Below are the density of states near the Fermi level and change in volume per atom for 10 point defects in crystals that contain silicon. All values were calculated with PBEsol using VASP 6.6.1.

```
crystal     crystal structure                      defect  DOS within 0.4 eV of the Fermi level (states/eV per atom)  change in volume (%)
Si3GeSn2                 P3m1                      25% Bi                                                       0.25                   3.4
Si3Ge3SnC                  Pm                    16.7% As                                                       0.18                   0.4
SrPtSi                  P2_13   K-doped, cell of 24 atoms                                                       0.28                   0.5
Ni2Si                    Pnma                    6.25% Au                                                       0.42                   3.3
PtSi                     Pnma                      25% Pb                                                       0.30                  12.1
CaNi4Si2Pb              P-6m2  Fe-doped, cell of 32 atoms                                                       0.63                   0.0
NiSi                    P2_13                    6.25% Bi                                                       0.35                   6.5
HfNi2Si2               I4/mmm   W-doped, cell of 45 atoms                                                       0.53                  −0.9
SiSn                     P3m1  Ge-doped, cell of 24 atoms                                                       0.17                   0.7
Si3C2                     R3m                     6.25% B                                                       0.18                   1.0
```

Looking at the density of states near the Fermi level column, the highest value belongs to Fe-doped CaNi4Si2Pb (0.63 states/eV per atom) and the lowest to Ge-doped SiSn (0.17 states/eV per atom). No clear connection between change in volume per atom and density of states near the Fermi level appears among the crystals listed. For the 4 crystals that contain nickel, the density of states near the Fermi level averages 0.48 states/eV per atom. The other crystals average 0.23 states/eV per atom.